Calculations with PBEsol in VASP give the minimum direct gap and volume per atom of the 9 crystals of three elements shown in the table.

| crystal | structure | minimum direct gap (eV) | volume per atom (Å³) |
|---|---|---|---|
| Hf3SnO8 | P2 | 3.8 | 12.0 |
| Zn7CdO8 | P3m1 | 0.2 | 12.3 |
| NbNO | I4_1md | 1.4 | 13.0 |
| Zn3SO2 | Cmc2_1 | 1.3 | 13.9 |
| ZrHfO4 | Cm | 4.7 | 14.5 |
| Th2SN2 | I4/mmm | 1.8 | 19.0 |
| Sr3TeO2 | P-3m1 | 0.4 | 22.2 |
| Ti3SnS8 | P-4 | 1.4 | 24.8 |
| Sr3AsN | Pm-3m | 0.3 | 25.8 |

Sr3AsN has the largest volume per atom in the table, at 25.8 Å³, and Hf3SnO8 the smallest, at 12.0 Å³. Volume per atom and minimum direct gap are not clearly related in these crystals. The volume per atom averages 14.7 Å³ among the 6 crystals that contain oxygen and 23.2 Å³ among the rest.